Films that contain titanium: band gap, ionisation energy and electron affinity

Below are the band gap, ionisation energy and electron affinity of 8 films that contain titanium. None of these numbers are measured. They come from PBE+U calculations done in SIESTA. Before these calculations, the structures had been relaxed with a different method, PBE.

| crystal | crystal structure | film | band gap (eV) | ionisation energy (eV) | electron affinity (eV) |
|---|---|---|---|---|---|
| ZrTiO4(100) | Pmn2_1 | 5.9 Å | 4.119 | 7.270 | 3.15 |
| TiZnO3(010) | Pna2_1 | 10.2 Å | 2.920 | 6.584 | 3.66 |
| TiGe2O6(001) | C2 | 17.6 Å | 3.873 | 8.019 | 4.15 |
| MgTiO3(100) | C2/m | 12.7 Å | 3.630 | 7.319 | 3.69 |
| HfTiO4(100) | C2/m | 18.3 Å | 2.413 | 5.360 | 2.95 |
| Mg2Ti3O8(100) | C2/m | 9.7 Å | 3.495 | 6.016 | 2.52 |
| Sr2HfTiO6(100) | I4/m | 8.5 Å | 3.146 | 5.728 | 2.58 |
| SrTiO3(100) | I4/mcm | 11.1 Å | 2.826 | 5.905 | 3.08 |

The largest band gap in the table belongs to ZrTiO4(100) (4.119 eV), and the smallest to HfTiO4(100) (2.413 eV). On the whole, the ionisation energy rises along with the band gap: where the band gap is larger, the ionisation energy is usually higher too. ZrTiO4(100) and TiGe2O6(001) are a case where the trend breaks. Although ZrTiO4(100) has the larger band gap, at 4.119 eV versus 3.873 eV, its ionisation energy is lower, at 7.270 eV versus 8.019 eV.